Selenium-doped crystals that contain tellurium, substitution energy and change in volume per atom

This table lists the substitution energy and change in volume per atom of 13 selenium-doped crystals that contain tellurium, which I calculated with r2SCAN in VASP.

```
crystal	crystal structure	defect	substitution energy (eV)	change in volume (%)
PtBiTe	P2_13	Se-doped, cell of 24 atoms	0.0	-1.075
MgZn5Te3S3	P3m1	Se-doped, cell of 36 atoms	0.0	0.721
CdTe	P3_121	Se-doped, cell of 24 atoms	-0.3	-1.652
GeSnTeS	R3m	Se-doped, cell of 28 atoms	-0.3	-0.947
VAg3Te4	P-43m	Se-doped, cell of 32 atoms	-0.4	-0.822
BeTe	zinc blende	Se-doped, cell of 32 atoms	-0.7	-1.588
Rb2Te	antifluorite	Se-doped, cell of 24 atoms	-0.1	-2.063
PdTe	NiAs type	Se-doped, cell of 32 atoms	0.2	-0.903
Tl5Te3	I4/mcm	Se-doped, cell of 32 atoms	0.0	-1.153
HgCdTe2	P-4m2	Se-doped, cell of 32 atoms	-0.2	-1.163
MgTe	NiAs type	Se-doped, cell of 48 atoms	-0.7	-0.895
TiRuTe	half-Heusler	Se-doped, cell of 24 atoms	0.2	-1.284
Bi2TeO2	I4/mmm	Se-doped, cell of 25 atoms	-0.4	-1.559
```

In this table I see no clear relation between the substitution energy and the change in volume per atom. The change in volume per atom ranges from -2.063 % for Se-doped Rb2Te up to 0.721 % for Se-doped MgZn5Te3S3.

All defects I list are neutral. Their energies assume that atoms are exchanged with the pure elements.